## Table of effective hole mass and band gap for crystals that contain lithium

My calculations with LAK in VASP gave the effective hole mass and band gap of the 6 crystals that contain lithium shown in the table. The atomic positions and cell shapes come from a relaxation that I had done before with PBE. I did not calculate the mean atomic mass, since it can be worked out from the chemical formula alone.

```json
[
  {"crystal": "LiSbTe2", "structure": "R-3m", "mean atomic mass (u)": 95.97, "hole mass (mₑ)": 0.61, "band gap (eV)": 1.0},
  {"crystal": "LiYTeO", "structure": "P3m1", "mean atomic mass (u)": 59.86, "hole mass (mₑ)": 0.40, "band gap (eV)": 0.6},
  {"crystal": "NaLiTaNbS6", "structure": "R3", "mean atomic mass (u)": 49.61, "hole mass (mₑ)": 1.10, "band gap (eV)": 1.3},
  {"crystal": "Li2TaNbO6", "structure": "C2", "mean atomic mass (u)": 38.37, "hole mass (mₑ)": 1.61, "band gap (eV)": 4.3},
  {"crystal": "Li12I2BrCl9", "structure": "C2/m", "mean atomic mass (u)": 30.67, "hole mass (mₑ)": 0.73, "band gap (eV)": 4.8},
  {"crystal": "NaLiB2O4", "structure": "C2", "mean atomic mass (u)": 14.44, "hole mass (mₑ)": 3.07, "band gap (eV)": 7.6}
]
```

- The band gap ranges from 0.6 eV for LiYTeO to 7.6 eV for NaLiB2O4.
- Crystals with a higher mean atomic mass mostly have a smaller band gap, though this is a tendency and not a strict rule.
- An example that breaks the pattern is LiSbTe2 compared with LiYTeO. Its mean atomic mass (95.97 u) is higher than that of LiYTeO (59.86 u), and still its band gap (1.0 eV) is larger than the 0.6 eV of LiYTeO.